### Density of states near the Fermi level and volume per atom of crystals of space group Cmcm

Here are 17 crystals of space group Cmcm, and for each one we've got the density of states near the Fermi level and volume per atom, computed with PBEsol using VASP.

```
crystal  DOS within 0.2 eV of the Fermi level (states/eV per atom)  volume per atom (Å³)
TiCu                                                         1.080                13.792
Mn3Ga                                                        1.012                11.709
Fe2CoPd                                                      0.714                12.122
Mo3B                                                         0.662                12.939
FeHO2                                                        0.645                 8.166
CsSi                                                         0.622                36.328
CoPbSeO                                                      0.587                18.216
ZrVH3                                                        0.568                 8.562
GaRe3                                                        0.550                14.669
Re3B                                                         0.547                12.243
YAl2Ni                                                       0.471                17.358
CaRhO3                                                       0.470                10.951
In                                                           0.467                25.753
Al2Ni                                                        0.421                13.118
Cu2AuSn                                                      0.274                15.472
SrPd                                                         0.268                26.231
SiH4                                                         0.126                 6.796
```

As far as this table goes, density of states near the Fermi level and volume per atom look unrelated.